## Sheets that contain bromine: mean nearest-neighbour distance and ionisation energy

The mean nearest-neighbour distance and ionisation energy in this table came from PBE calculations run in VASP 6.6.1, one for each of the 12 sheets that contain bromine.

| crystal | mean nearest-neighbour distance (Å) | ionisation energy (eV) |
|---|---|---|
| KBr | 3.2928 | 6.04 |
| SnPbI2Br2 | 3.1130 | 6.25 |
| InBr | 3.0263 | 5.05 |
| BiSbBr6 | 2.8544 | 6.87 |
| InBiBr6 | 2.7529 | 7.20 |
| InBr3 | 2.7279 | 7.36 |
| MgSnBr6 | 2.6656 | 7.32 |
| CuTe2Br | 2.5168 | 5.19 |
| CrFeBr6 | 2.5140 | 6.51 |
| Cu2Te4BrCl | 2.4617 | 5.18 |
| MnCu2Br6 | 2.3726 | 6.03 |
| HfBrN | 2.3388 | 6.17 |

InBr3 stood out with the highest ionisation energy of the set, 7.36 eV, and InBr with the lowest ionisation energy, 5.05 eV. Here mean nearest-neighbour distance did not follow ionisation energy in either direction in any clear way. Among the 3 crystals that contain copper, the average ionisation energy was 5.47 eV, against 6.53 eV among all the others.